Calculations with rSCAN in GPAW 26.7.0 give the volume per atom, density of states near the Fermi level and density of the 18 crystals of two elements collected in the table. Unlike the other columns, the mean atomic mass was not calculated but taken from the formula.

\begin{tabular}{lrrrr}
\hline
crystal & volume per atom (Å³) & DOS within 0.2 eV of the Fermi level (states/eV per atom) & mean atomic mass (u) & density (g/cm³) \\
\hline
GeSn (wurtzite) & 28.68 & 0.018 & 95.67 & 5.539 \\
SiC (rock salt) & 8.17 & 0.099 & 20.05 & 4.076 \\
YB6 (Pm-3m) & 9.71 & 0.116 & 21.97 & 3.757 \\
TaP (WC type) & 15.78 & 0.141 & 105.96 & 11.152 \\
TiOs (CsCl type) & 14.60 & 0.165 & 119.05 & 13.544 \\
ZnAu (CsCl type) & 15.67 & 0.214 & 131.18 & 13.899 \\
Al2Cu (antifluorite) & 15.70 & 0.266 & 39.17 & 4.142 \\
AlPd (CsCl type) & 14.25 & 0.299 & 66.70 & 7.772 \\
AlAs (rock salt) & 18.17 & 0.351 & 50.95 & 4.656 \\
CdTe (rock salt) & 28.01 & 0.351 & 120.00 & 7.113 \\
Al2Pt (antifluorite) & 17.19 & 0.372 & 83.01 & 8.019 \\
TiN (rock salt) & 9.48 & 0.409 & 30.94 & 5.417 \\
ZnTe (rock salt) & 23.41 & 0.441 & 96.49 & 6.845 \\
WN (WC type) & 10.15 & 0.497 & 98.92 & 16.188 \\
Cu2Ir (CdI2 type) & 12.70 & 0.682 & 106.44 & 13.918 \\
IrRu (WC type) & 13.84 & 0.906 & 146.64 & 17.599 \\
AuIr (CsCl type) & 16.04 & 0.921 & 194.59 & 20.142 \\
ZrNi2 (cubic Laves) & 13.72 & 0.938 & 69.54 & 8.413 \\
\hline
\end{tabular}

The highest density in the table belongs to AuIr, at 20.142 g/cm³, and the lowest to YB6, at 3.757 g/cm³. Crystals with a higher density mostly have a higher mean atomic mass as well. Not every pair fits, however. For WN and CdTe the density is 16.188 g/cm³ and 7.113 g/cm³, and the mean atomic mass is 98.92 u and 120.00 u, so the higher density here goes with the lower mean atomic mass. CdTe is the less dense of the two even though its atoms are heavier. This is because they take up more room, 28.01 Å³ per atom against 10.15 Å³ for WN, and density is the mean atomic mass divided by the volume per atom. Averaged over the 3 crystals that contain iridium, the density is 17.220 g/cm³. Over the remaining crystals it is 8.035 g/cm³.